Calculations with r2SCAN in GPAW provided the mean nearest-neighbour distance, density and minimum direct gap of the 14 crystals that contain fluorine in the table.

```
crystal                   mean nearest-neighbour distance (Å)  density (g/cm³)  minimum direct gap (eV)
Cs2BrF (Heusler)                                         3.53            4.478                      5.5
PbClF (half-Heusler)                                     2.83            6.213                      4.6
RbKCd2F6 (Fm-3m)                                         2.38            4.511                      3.8
CdHF (half-Heusler)                                      2.29            5.923                      2.9
Rb2NaRhF6 (Fm-3m)                                        2.23            4.436                      2.5
KZnF3 (cubic perovskite)                                 2.19            4.048                      6.6
YF3 (ReO3 type)                                          2.17            2.948                      8.4
Na2LiScF6 (Fm-3m)                                        2.14            2.834                      7.1
MgF2 (fluorite)                                          2.13            3.468                      8.0
ScOF (P2_1/c)                                            2.08            3.893                      5.2
ScF3 (R-3c)                                              2.02            2.742                      7.2
Tl2SiF6 (Fm-3m)                                          2.00            6.051                      5.3
KNaBeF4 (P6_3)                                           1.81            2.294                      7.0
LiAsF6 (R-3)                                             1.79            3.506                      6.5
```

With 8.4 eV, the minimum direct gap of YF3 is the largest in the set. With 2.5 eV, that of Rb2NaRhF6 is the smallest. A higher density is mostly accompanied by a smaller minimum direct gap in this table. Tl2SiF6 and Rb2NaRhF6 do not follow this trend. Tl2SiF6 has the higher density (6.051 g/cm³ against 4.436 g/cm³), but its minimum direct gap is larger (5.3 eV against 2.5 eV). With density values of 4.478 g/cm³ and 4.436 g/cm³, Cs2BrF and Rb2NaRhF6 are nearly identical in this respect, yet their minimum direct gap values, 5.5 eV and 2.5 eV, differ clearly.